The following table gives calculated values for 6 crystals of space group Cmcm. The lattice parameter c, lattice parameter b and mean nearest-neighbour distance were computed with PBEsol+U, and all runs were performed with SIESTA 5.4.2.

```
crystal  c (Å)  b (Å)  mean nearest-neighbour distance (Å)
MgMoO4    6.39   8.61                               1.8241
MgCrO4    6.41   8.32                               1.7184
MgWO4     6.41   8.63                               1.8322
CoSO4     6.48   7.85                               1.5888
MgSO4     6.52   7.87                               1.5871
MgSeO4    6.59   8.18                               1.7548
```

The mean nearest-neighbour distance ranges from 1.5871 Å for MgSO4 to 1.8322 Å for MgWO4. Where the lattice parameter b is larger, the mean nearest-neighbour distance is usually larger too. This does not hold for MgCrO4 and MgSeO4. The lattice parameter b is 8.32 Å for MgCrO4 and 8.18 Å for MgSeO4, while the mean nearest-neighbour distance is 1.7184 Å and 1.7548 Å, so the mean nearest-neighbour distance of MgCrO4 is smaller. For the series MgCrO4 1.7184 Å, MgMoO4 1.8241 Å, MgWO4 1.8322 Å, which changes one element down a group, the mean nearest-neighbour distance grows at each step without interruption.